We ran LDA calculations in PySCF on 9 crystals of space group P-6m2, and what you see in the table are the resulting densities of states near the Fermi level. We took the structures as relaxed with rev-vdW-DF2 and then ran the calculations on them. Keep in mind that the mean atomic mass comes from the formula, not from the calculations.

| crystal | DOS within 0.2 eV of the Fermi level (states/eV per atom) | mean atomic mass (u) |
|---|---|---|
| WBiI | 0.9 | 173 |
| WBiBr | 0.8 | 158 |
| NbWTe4 | 0.6 | 131 |
| ReTeSe | 1.0 | 131 |
| WSbBr | 0.7 | 129 |
| NbWTe2Se2 | 0.6 | 115 |
| SnTeSe | 0.6 | 108 |
| ReWS4 | 0.6 | 83 |
| TaWS4 | 0.4 | 82 |

For density of states near the Fermi level, the two ends are ReTeSe at 1.0 states/eV per atom and TaWS4 at 0.4 states/eV per atom. There's a tendency here. Where the mean atomic mass is higher, the density of states near the Fermi level is usually higher as well. If you compare WBiBr with ReTeSe, it goes against the trend. WBiBr has the higher mean atomic mass (158 u against 131 u), and still its density of states near the Fermi level (0.8 states/eV per atom) is lower than that of ReTeSe (1.0 states/eV per atom). If you look at ReTeSe and WSbBr, the mean atomic mass is close, 131 u versus 129 u, but the density of states near the Fermi level is 1.0 states/eV per atom versus 0.7 states/eV per atom, which is a clear difference.